# Aluminium vacancies: calculated maximum atomic spin moment and gap between filled and empty levels

For 15 aluminium vacancies, the table reports the maximum atomic spin moment and gap between filled and empty levels. All entries come from HSE06 calculations that we run in VASP. We relax all crystal structures with PBEsol before these calculations.

```
crystal      crystal structure                                                                              defect  max. spin moment of an atom (μB)  gap between filled and empty levels (eV)
AlN                zinc blende                                                        Al vacancy, cell of 31 atoms                             0.471                                     1.357
GaAl3N4                  P-43m                                                        Al vacancy, cell of 31 atoms                             0.475                                     1.177
Al2GaInO6                   Cm                                          Al vacancy (4-fold site), cell of 29 atoms                             0.700                                     1.168
Al2GaN3                   P3m1                                          Al vacancy (site 4 of 4), cell of 47 atoms                             0.533                                     0.926
LiAlO2                    R-3m                                                        Al vacancy, cell of 51 atoms                             0.393                                     0.861
AlP                   wurtzite                                                        Al vacancy, cell of 35 atoms                             0.290                                     0.733
Al4As3P                   Amm2                                         Al vacancy (next to 4 As), cell of 63 atoms                             0.268                                     0.605
Al3InN4                   P3m1                                          Al vacancy (site 2 of 3), cell of 31 atoms                             0.562                                     0.518
Al7AsP6                     Cm                                          Al vacancy (site 4 of 7), cell of 41 atoms                             0.274                                     0.461
Al4AsP3                     Cm                                          Al vacancy (site 2 of 4), cell of 31 atoms                             0.268                                     0.439
Al2GaAs3                  P3m1  Al vacancy (site 1 of 2), +1% biaxial strain in the (0001) plane, cell of 53 atoms                             0.275                                     0.213
Al2SeS                       –                         Al vacancy (next to 1 Al and 3 Se), sheet, cell of 35 atoms                             0.084                                     0.147
AlSb                  wurtzite              Al vacancy, +0.8% biaxial strain in the (0001) plane, cell of 35 atoms                             0.253                                     0.020
Al4Sb3As                    Cm                                          Al vacancy (site 4 of 4), cell of 31 atoms                             0.168                                     0.000
Al2Ga2InAs5                R3m                                          Al vacancy (site 1 of 2), cell of 29 atoms                             0.148                                     0.000
```

The maximum atomic spin moment and the gap between filled and empty levels follow a common trend: where the maximum atomic spin moment is larger, the gap between filled and empty levels is usually larger too. One exception is the Al vacancy in Al3InN4: its maximum atomic spin moment is larger than that of the Al vacancy in AlN (0.562 μB against 0.471 μB), yet its gap between filled and empty levels is smaller (0.518 eV against 1.357 eV). The table spans maximum atomic spin moment values between 0.084 μB, for the Al vacancy in Al2SeS, and 0.700 μB, for the Al vacancy in Al2GaInO6.